# Crystals of space group P4/mmm that contain bismuth, transverse speed of sound, minimum optical phonon frequency, Poisson's ratio and elastic constant C12

We ran PET-OMAD-S calculations in UPET for 9 crystals of space group P4/mmm that contain bismuth. The table gives the resulting transverse speed of sound, minimum optical phonon frequency, Poisson's ratio and elastic constant C12 for each of them.

```
crystal	transverse speed of sound (km/s)	min. optical phonon at Γ (cm⁻¹)	Poisson's ratio	C12 (GPa)
In2Pt8Bi	1.678	45	0.37	158
LuBi2BrO4	2.259	69	0.26	93
LuBi2IO4	2.115	48	0.23	78
BaSrBi6	1.400	37	0.32	38
LuBi2ClO4	2.294	75	0.23	73
AlGaBi2	1.103	-52	0.40	52
GaPt6Bi	1.537	49	0.39	186
Ca6BiPCl6	2.849	47	0.24	12
Li2MgBi	2.371	115	0.15	17
```

Li2MgBi has the highest minimum optical phonon frequency of all entries (115 cm⁻¹), while AlGaBi2 has the lowest (-52 cm⁻¹). On the whole, a higher Poisson's ratio tends to come with a lower minimum optical phonon frequency.

LuBi2BrO4 and LuBi2IO4 go against this tendency. With a Poisson's ratio of 0.26, LuBi2BrO4 is above LuBi2IO4 (0.23), while the minimum optical phonon frequency of LuBi2BrO4, 69 cm⁻¹, is higher than that of LuBi2IO4, 48 cm⁻¹. GaPt6Bi and BaSrBi6 form a further exception: GaPt6Bi has the higher Poisson's ratio of the two (0.39 against 0.32), but its minimum optical phonon frequency is higher than that of BaSrBi6 (49 cm⁻¹ against 37 cm⁻¹). Along LuBi2ClO4 75 cm⁻¹, LuBi2BrO4 69 cm⁻¹, LuBi2IO4 48 cm⁻¹, where one element is replaced by the next one down its group, the minimum optical phonon frequency goes down at each step. A negative number in the phonon table stands for an imaginary frequency. It tells us that the structure is not stable in this form. Not all of these crystals may be possible to make, and calculations of this kind can't tell us which. Some exist only on paper.